## Crystals of three elements: degree of spin polarisation near the Fermi level, net spin moment per atom and density of states near the Fermi level

For 13 crystals of three elements we calculated the degree of spin polarisation near the Fermi level, net spin moment per atom and density of states near the Fermi level with optB88-vdW, using VASP. The results are collected in the table below. The geometries were taken from earlier relaxations performed with PBE. Mean atomic masses were computed from the chemical formulae and do not depend on the calculations.

| crystal | mean atomic mass (u) | degree of spin polarisation (%) | net moment per atom (μB) | DOS within 0.2 eV of the Fermi level (states/eV per atom) |
|---|---|---|---|---|
| VBO3 (R-3c) | 21.95 | 100.0 | 0.400 | 0.4 |
| CrPbO3 (cubic perovskite) | 61.44 | 99.9 | 0.400 | 0.6 |
| VNiSi (half-Heusler) | 45.91 | 82.3 | 0.309 | 1.4 |
| Co3Ni4Ag (P2/m) | 64.93 | 75.4 | 0.917 | 1.3 |
| Na2CrO2 (Immm) | 25.99 | 75.3 | 0.660 | 0.6 |
| ZnCo4Pb (P-6m2) | 84.72 | 63.9 | 0.783 | 1.7 |
| Fe3NiB4 (Pm) | 33.68 | 63.6 | 0.302 | 0.6 |
| MnAl4Cu (I422) | 37.74 | 42.3 | 0.184 | 0.4 |
| VSnH3 (Cmcm) | 34.54 | 40.6 | 0.300 | 0.4 |
| TaVGe2 (R-3m) | 94.29 | 31.9 | 0.190 | 1.1 |
| HfVH3 (Cmcm) | 46.49 | 24.8 | 0.118 | 0.5 |
| Nb2Co3Ag (R-3m) | 78.41 | 20.5 | 0.692 | 1.7 |
| VPbO3 (cubic perovskite) | 61.23 | 19.4 | 0.072 | 0.4 |

A larger net spin moment per atom is, on the whole, accompanied by a higher density of states near the Fermi level. The comparison of VBO3 with TaVGe2 runs counter to this trend. Although VBO3 has the larger net spin moment per atom of the two (0.400 μB against 0.190 μB), its density of states near the Fermi level is lower (0.4 states/eV per atom against 1.1 states/eV per atom). Averaged over the 3 crystals that contain cobalt, the net spin moment per atom is 0.797 μB. For the other crystals the mean is 0.293 μB.